For each of 12 crystals that contain sulfur the table gives bulk modulus and elastic constant C13 from PET-MAD-S 1.6 calculations run in UPET 0.3.1.

```
crystal           bulk modulus (GPa)  C13 (GPa)
MgHg4S5 (I-4)                  54.60      50.09
Mg5TeS4 (I-4m2)                52.88      45.61
SnPb6S7 (R-3m)                 55.92      44.72
Sn2Pb3SeS4 (R3m)               53.83      42.79
Ge3Se2S (P-3m1)                57.33      42.65
Pb2SeS (R-3m)                  51.74      41.97
Mg5Cd3S8 (P3m1)                58.65      40.82
CdHgTeS (R3m)                  46.13      32.22
Hg5Te2Se2S (R3m)               42.63      29.65
Zr3PtS8 (R-3m)                 41.82      18.49
HfTl2As2S6 (P-3)               31.34      15.80
Tl2SnAs2S6 (P-3)               30.01      13.48
```

The bulk modulus ranges from 30.01 GPa for Tl2SnAs2S6 to 58.65 GPa for Mg5Cd3S8. Crystals with a higher bulk modulus tend to have a higher elastic constant C13.

Not every pair fits. Although the bulk modulus of Mg5Cd3S8 is higher than that of Mg5TeS4 (58.65 GPa, 52.88 GPa), its elastic constant C13, 40.82 GPa, is lower than the 45.61 GPa of Mg5TeS4. Averaged over the 3 crystals that contain magnesium, the bulk modulus is 55.38 GPa, against 45.64 GPa for the rest.

Such calculations cannot tell whether all of these crystals can be prepared. Some of them are known only on paper.